For 7 crystals of space group P-43m that contain phosphorus, we collect here the lattice parameter a and minimum direct gap as obtained from PBE+D3(BJ) calculations carried out in CP2K. The mean atomic mass is not a result of the calculations but follows directly from the chemical formula.

| crystal | a (Å) | mean atomic mass (u) | minimum direct gap (eV) |
|---|---|---|---|
| B4PN3 | 3.877 | 14.5 | 1.79 |
| Al4AsP3 | 5.508 | 34.5 | 1.35 |
| Ga4AsP3 | 5.521 | 55.8 | 1.27 |
| Al4SbP3 | 5.620 | 40.3 | 0.52 |
| Ga4As3P | 5.638 | 66.8 | 0.64 |
| GaIn3P4 | 5.798 | 67.3 | 0.74 |
| In4AsP3 | 5.965 | 78.4 | 0.29 |

The largest lattice parameter a in the table belongs to In4AsP3 (5.965 Å), and the smallest to B4PN3 (3.877 Å). Crystals with a larger lattice parameter a tend to have a higher mean atomic mass as well. Not every pair follows this pattern. Although Al4SbP3 has a larger lattice parameter a than Ga4AsP3, 5.620 Å versus 5.521 Å, its mean atomic mass of 40.3 u is lower than that of Ga4AsP3, which is 55.8 u. The crystals Al4SbP3 and Ga4As3P have nearly the same lattice parameter a, 5.620 Å and 5.638 Å, yet their mean atomic masses differ clearly, at 40.3 u and 66.8 u.